For 7 sheets that contain chlorine, the table gives the in-plane Young's modulus, mean nearest-neighbour distance and band gap as calculated with PBEsol. The calculations were run in SIESTA.

| crystal | in-plane Young's modulus (N/m) | mean nearest-neighbour distance (Å) | band gap (eV) |
|---|---|---|---|
| LuTlAsCl | 52.98 | 2.8041 | 1.7 |
| YCl3 | 8.98 | 2.6227 | 4.9 |
| LiAlCl4 | 33.84 | 2.3538 | 4.6 |
| BiClO | 86.76 | 2.5761 | 2.6 |
| InCl3 | 16.10 | 2.5479 | 3.9 |
| BiCl3 | 5.71 | 2.7442 | 3.4 |
| LuInAsCl | 56.35 | 2.7844 | 1.6 |

Of the crystals in the table, YCl3 has the largest band gap, at 4.9 eV, and LuInAsCl has the smallest, at 1.6 eV. Across most of the table, the crystals with a larger mean nearest-neighbour distance are the ones with a smaller band gap. One exception is YCl3 compared with InCl3: its mean nearest-neighbour distance is larger, 2.6227 Å against 2.5479 Å, but its band gap of 4.9 eV is larger than the 3.9 eV of InCl3.